What follows is a table of 12 crystals of space group P4/mmm together with their minimum direct gaps. The values are not measured but calculated, using HSE06@PBE as implemented in GPAW 26.7.0. Before these calculations were made, the structures had been relaxed with a different method, PBEsol. The mean atomic mass is listed alongside the calculated values, although it follows simply from the composition given by the formula.

```
crystal     minimum direct gap (eV)  mean atomic mass (u)
KZr2AlO6                      1.725                 34.45
W3MoO12                       1.856                 52.47
BaSrH4                        1.909                 38.16
CsNaPb2Br6                    2.147                104.97
Rb2LiBiCl6                    2.185                 59.96
Ba2NbAlO6                     2.738                 49.05
KLaMg2O4                      2.745                 36.33
Rb2CdPbCl6                    3.030                 70.32
SrLi2PbH6                     3.224                 31.47
KZr2BiO6                      4.153                 52.65
TaO2F                         4.383                 57.99
Rb2NaBiF6                     4.480                 51.69
```

If one sets the minimum direct gap against the mean atomic mass, no consistent pattern emerges for these crystals.